**Computed values for gallium-doped crystals: change in volume per atom and distance to the site's neighbours**

For 15 gallium-doped crystals, the change in volume per atom and distance to the site's neighbours were calculated with LDA, using CP2K 2026.2, and are collected in the table below.

```
crystal      crystal structure                      defect  change in volume (%)  mean distance to neighbours (Å)
GeSn                      P3m1  Ga-doped, cell of 32 atoms                 −1.62                            2.490
ZnTe                    P6_422  Ga-doped, cell of 24 atoms                  1.39                            2.761
Si3Ge5Sn2                  R3m  Ga-doped, cell of 30 atoms                  0.19                            2.436
SiGe5                     C2/m  Ga-doped, cell of 24 atoms                  0.17                            2.395
SiS2                 CdI2 type  Ga-doped, cell of 27 atoms                  1.00                            2.394
SiGeSn2                   P3m1  Ga-doped, cell of 32 atoms                  0.24                            2.518
Mg2Ge             antifluorite  Ga-doped, cell of 24 atoms                 −0.23                            2.711
SiGe3                      R3m  Ga-doped, cell of 28 atoms                  0.20                            2.383
Zn2TeSe                  P-4m2  Ga-doped, cell of 32 atoms                  1.11                            2.617
Zn3CdTe2Se2               Cmm2  Ga-doped, cell of 32 atoms                 −0.30                            2.611
Si3Ge                     Pmma  Ga-doped, cell of 32 atoms                  0.46                            2.374
GeBiSbTe4                  R3m  Ga-doped, cell of 28 atoms                 −0.52                            2.805
Si5Ge3                    P3m1  Ga-doped, cell of 32 atoms                  0.30                            2.384
Al5InN6                     Cm  Ga-doped, cell of 24 atoms                  0.77                            1.967
Ge7Sn                       Cm  Ga-doped, cell of 32 atoms                 −1.71                            2.404
```

The largest distance to the site's neighbours belongs to Ga-doped GeBiSbTe4, at 2.805 Å. The smallest distance to the site's neighbours belongs to Ga-doped Al5InN6, at 1.967 Å. Sorting the crystals by change in volume per atom leaves the distance to the site's neighbours without any clear order, so the two appear unrelated in this set. The 4 crystals that contain tellurium have a mean distance to the site's neighbours of 2.699 Å. For the others, the mean is 2.405 Å.